The following values of the volume per atom, density and minimum direct gap refer to 10 crystals that contain tungsten and were obtained from PBE calculations performed with CP2K.

| crystal | volume per atom (Å³) | density (g/cm³) | minimum direct gap (eV) |
|---|---|---|---|
| ZrAg2WO6 (R-3) | 12.638 | 7.7 | 1.7 |
| ZrHfW2N4O4 (Cm) | 13.996 | 7.5 | 1.6 |
| Ba2ZnWO6 (Fm-3m) | 13.949 | 7.4 | 3.2 |
| WO3 (Pbcm) | 14.125 | 6.8 | 1.3 |
| Zn6WTeN8 (Pm) | 12.956 | 6.5 | 1.3 |
| WMoO6 (Pc) | 13.885 | 5.6 | 1.7 |
| WMoO6 (Amm2) | 14.416 | 5.4 | 1.5 |
| Ba2CaWS6 (I4/m) | 25.404 | 4.5 | 0.5 |
| Cs2ZrWCl6 (P-3m1) | 29.626 | 4.2 | 0.4 |
| ZnWO4 (F-43m) | 26.396 | 3.3 | 5.1 |

A tendency can be seen for the volume per atom to be smaller in those crystals whose density is higher. An exception is ZrHfW2N4O4 compared with Zn6WTeN8: its density is higher, 7.5 g/cm³ against 6.5 g/cm³, yet its volume per atom, 13.996 Å³, is larger than the 12.956 Å³ of Zn6WTeN8. The density of ZrHfW2N4O4 exceeds that of Zn6WTeN8 even though its volume per atom is larger. This follows from the mean atomic mass, which is 63.12 u for ZrHfW2N4O4 and 50.99 u for Zn6WTeN8. Among the crystals listed, ZrAg2WO6 has the highest density, at 7.7 g/cm³, and ZnWO4 the lowest, at 3.3 g/cm³.

Calculations of this kind do not establish whether all of these crystals can be made, and some of them exist only on paper.